# Calculated density and mean nearest-neighbour distance for crystals that contain tantalum

For 9 crystals that contain tantalum, the density and mean nearest-neighbour distance were calculated with PBE+D3(BJ), using the unnamed plane-wave code. The results are given in the following table.

| crystal | density (g/cm³) | mean nearest-neighbour distance (Å) |
|---|---|---|
| Ta2NiS5 (Cmcm) | 6.37 | 2.3379 |
| TaMo3S8 (Pmm2) | 5.71 | 2.4108 |
| TaWS4 (P-6m2) | 7.54 | 2.4360 |
| TaSeS (C2) | 7.93 | 2.5056 |
| Ta2Nb2Te3S5 (Cm) | 7.13 | 2.5389 |
| Ta2Se3S (P3m1) | 8.58 | 2.5508 |
| TaMoSe4 (C2/m) | 8.04 | 2.5514 |
| Hf2TaNbGe4 (Pmmm) | 11.04 | 2.6653 |
| ZrTaTe2Se2 (Cm) | 7.72 | 2.6928 |

The data show that a larger mean nearest-neighbour distance is usually found alongside a higher density. Compared with ZrTaTe2Se2, Ta2Se3S has a higher density, 8.58 g/cm³ against 7.72 g/cm³. Its mean nearest-neighbour distance, however, is smaller: 2.5508 Å against 2.6928 Å. Among these crystals the density is highest for Hf2TaNbGe4 (11.04 g/cm³) and lowest for TaMo3S8 (5.71 g/cm³). For the 6 entries that contain sulfur, the mean density comes to 7.21 g/cm³. The rest of the table averages 8.93 g/cm³.